Results for films with (010) faces: surface energy, work function and mean nearest-neighbour distance

The values of surface energy, work function and mean nearest-neighbour distance shown here for 10 films with (010) faces were obtained from calculations with PBEsol, run in Quantum ESPRESSO.

| crystal | crystal structure | film | surface energy (J/m²) | work function (eV) | mean nearest-neighbour distance (Å) |
|---|---|---|---|---|---|
| Al3Cu(010) | C2/m | 7.0 Å | 1.15 | 4.2 | 2.61 |
| PdGe(010) | Pnma | 5.3 Å | 1.31 | 4.5 | 2.46 |
| PdPtGe2(010) | P2_1/m | 5.5 Å | 1.38 | 4.6 | 2.46 |
| PdPtSiGe(010) | P2_1/m | 7.2 Å | 1.52 | 4.7 | 2.39 |
| Ti2NbCN2(010) | Imm2 | 8.6 Å | 1.66 | 3.1 | 2.04 |
| ZrTiC2(010) | Pmmn | 4.5 Å | 1.84 | 3.4 | 2.13 |
| Hf2Ti2NbC5(010) | Imm2 | 4.5 Å | 2.01 | 3.4 | 2.14 |
| NiRuGe2(010) | Pmc2_1 | 18.5 Å | 2.75 | 4.4 | 2.38 |
| Ta2WMo2(010) | Fmmm | 6.8 Å | 3.09 | 4.8 | 2.70 |
| Ti4CN3(010) | C2/m | 6.0 Å | 3.26 | 3.6 | 2.00 |

Of all the entries, Ta2WMo2(010) reaches the largest mean nearest-neighbour distance and Ti4CN3(010) the smallest, with 2.70 Å and 2.00 Å respectively. There is a general tendency for a larger work function to go with a larger mean nearest-neighbour distance. A departure from this pattern is seen for PdPtSiGe(010) and Al3Cu(010). Their work functions are 4.7 eV and 4.2 eV, so PdPtSiGe(010) has the larger work function, but the mean nearest-neighbour distances are 2.39 Å and 2.61 Å, so the mean nearest-neighbour distance of PdPtSiGe(010) is smaller.